The volume per atom, band gap and elastic constant C13 of 10 crystals of three elements in this table come from PBEsol+D3(BJ) calculations in GPAW.

```
crystal,volume per atom (Å³),band gap (eV),C13 (GPa)
CsSnAs (P6_3mc),33.1,0.4,20
LiICl2 (R-3m),28.8,1.4,10
Hg2SeS (P-4m2),26.5,0.0,56
Cd2SeS (P-4m2),25.5,0.7,57
GaInSe2 (P4/mmm),21.5,0.0,47
TlCuS2 (P-4m2),21.1,0.0,66
Al3AsP2 (P3m1),20.8,1.2,48
GaBP2 (R3m),15.6,0.1,57
B2SbAs (P-4m2),15.2,0.7,72
B2AsP (P-4m2),12.3,0.9,83
```

The highest elastic constant C13 belongs to B2AsP (83 GPa), the lowest to LiICl2 (10 GPa). Crystals with a higher elastic constant C13 mostly have a smaller volume per atom. The trend fails for Cd2SeS against Al3AsP2. Elastic constant C13: 57 GPa and 48 GPa. Volume per atom: 25.5 Å³ and 20.8 Å³. So Cd2SeS has the higher elastic constant C13, yet its volume per atom is larger. With almost equal elastic constant C13 (56 GPa and 57 GPa), Hg2SeS and GaBP2 still differ in volume per atom, at 26.5 Å³ and 15.6 Å³.